Listed here are the mean nearest-neighbour distance and formation energy of 12 crystals that contain iridium, each value calculated with PET-MAD-S 1.6 in UPET 0.3.1.

| crystal | structure | mean nearest-neighbour distance (Å) | formation energy (eV/atom) |
|---|---|---|---|
| La2Pd3IrSn4 | P4mm | 2.80 | −0.826 |
| HfIrSi2 | Pmn2_1 | 2.55 | −0.686 |
| Al2CuIr | P4/mmm | 2.58 | −0.639 |
| IrSbS | Pmn2_1 | 2.48 | −0.570 |
| ZrGa3Ir4 | Im-3m | 2.69 | −0.568 |
| Nb3Ir | Pm-3n | 2.65 | −0.459 |
| ZnCuPd2Ir4B4 | P1 | 2.15 | −0.338 |
| IrW | Pmma | 2.72 | −0.302 |
| PtIrMo6 | Pm-3 | 2.55 | −0.092 |
| IrRu | R-3m | 2.70 | −0.006 |
| Rb4AuIrC4 | P-3m1 | 2.16 | 0.034 |
| TiAgIrRu | P3m1 | 2.69 | 0.036 |

In this table the largest mean nearest-neighbour distance belongs to La2Pd3IrSn4, with 2.80 Å, and the smallest mean nearest-neighbour distance to ZnCuPd2Ir4B4, with 2.15 Å. Sorting the crystals by formation energy does not bring their mean nearest-neighbour distance into any recognisable order.

These results say nothing about whether each crystal can be made. Some of the crystals have so far been described only on paper.